**Calculated elastic constant C11, lattice parameter a, density and formation energy of crystals with the Heusler structure**

Using r2SCAN as implemented in the unnamed plane-wave code, the elastic constant C11, lattice parameter a, density and formation energy of 10 crystals with the Heusler structure were calculated. The results are shown below.

| crystal | C11 (GPa) | a (Å) | density (g/cm³) | formation energy (eV/atom) |
|---|---|---|---|---|
| Zn2AgAu | 132.30 | 6.2826 | 11.67 | -0.15 |
| Ti2TaW | 200.72 | 6.4217 | 11.55 | 0.13 |
| Ac2ZnPb | 58.49 | 8.1059 | 9.06 | -0.44 |
| ZnCd2Ag | 74.56 | 6.6340 | 9.06 | 0.04 |
| LiPd2Sn | 127.43 | 6.2949 | 9.01 | -0.65 |
| LiPd2Ge | 143.29 | 6.0265 | 8.87 | -0.59 |
| ErYCu2 | 121.45 | 6.8793 | 7.82 | -0.35 |
| LiZn2Rh | 133.24 | 5.9581 | 7.56 | -0.42 |
| Al2CoCu | 210.60 | 5.7766 | 6.08 | -0.33 |
| LiAl2Rh | 172.46 | 5.9929 | 5.06 | -0.75 |

The lattice parameter a and the elastic constant C11 tend to move in opposite directions: a larger lattice parameter a usually comes with a lower elastic constant C11. For Ti2TaW (lattice parameter a 6.4217 Å, elastic constant C11 200.72 GPa) and LiZn2Rh (lattice parameter a 5.9581 Å, elastic constant C11 133.24 GPa), the tendency fails: the larger lattice parameter a belongs to Ti2TaW, yet its elastic constant C11 is higher. Of all entries, Ac2ZnPb has the lowest elastic constant C11 at 58.49 GPa, and Al2CoCu the highest at 210.60 GPa.